For 11 crystals that contain aluminium I ran PBE+D3(BJ) calculations in CP2K. The table shows the resulting minimum optical phonon frequency, density and maximum zone-centre phonon frequency without LO shift. The mean atomic mass column comes straight from the chemical formula, not from the calculations.

| crystal | mean atomic mass (u) | min. optical phonon at Γ (cm⁻¹) | density (g/cm³) | max. phonon at Γ, no LO shift (cm⁻¹) |
|---|---|---|---|---|
| AlInBi2 (P-4m2) | 139.9 | 27.90 | 6.550 | 280.88 |
| ZnAlCuSb2 (Pmmm) | 79.9 | -108.18 | 6.272 | 282.58 |
| AlIn2Sb3 (P3m1) | 103.7 | 25.08 | 5.182 | 308.96 |
| LaAlSe3 (I-4m2) | 80.6 | 12.41 | 4.565 | 337.84 |
| ZnAlCuP2 (Pmmm) | 43.6 | -119.64 | 4.156 | 340.07 |
| AlInSe3 (P6_3/mmc) | 75.7 | -87.57 | 5.166 | 356.39 |
| GaAlAs2 (P-4m2) | 61.6 | 108.27 | 4.462 | 372.05 |
| AlInAsP (R3m) | 61.9 | 66.14 | 4.244 | 383.43 |
| Al2AsP (P3m1) | 40.0 | 85.55 | 3.083 | 422.07 |
| Al2AsN (P4/mmm) | 35.7 | -316.21 | 4.384 | 490.06 |
| Al2B2AsPN2 (P-6m2) | 26.2 | -131.05 | 2.987 | 1003.15 |

In general, the density and the mean atomic mass go up together here. Where the density is higher, the mean atomic mass tends to be higher too. I'd point to Al2AsN and ZnAlCuP2 as one exception. The density is 4.384 g/cm³ for Al2AsN and 4.156 g/cm³ for ZnAlCuP2, while the mean atomic mass is 35.7 u for Al2AsN and 43.6 u for ZnAlCuP2, so the mean atomic mass of Al2AsN is lower despite its higher density. The heavier atoms would make ZnAlCuP2 denser than Al2AsN, but the extra room reverses that: 17.408 Å³ per atom for ZnAlCuP2, against 13.531 Å³ for Al2AsN. Averaged over the 4 crystals that contain phosphorus, the density is 3.617 g/cm³. For the rest it is 5.226 g/cm³. I get the highest density for AlInBi2, 6.550 g/cm³, and the lowest density for Al2B2AsPN2, 2.987 g/cm³. In the table I list imaginary frequencies as negative numbers, so any negative entry means the structure is not stable in this form. As a caveat, this kind of calculation can't tell which of these crystals can be made, and a few exist only on paper.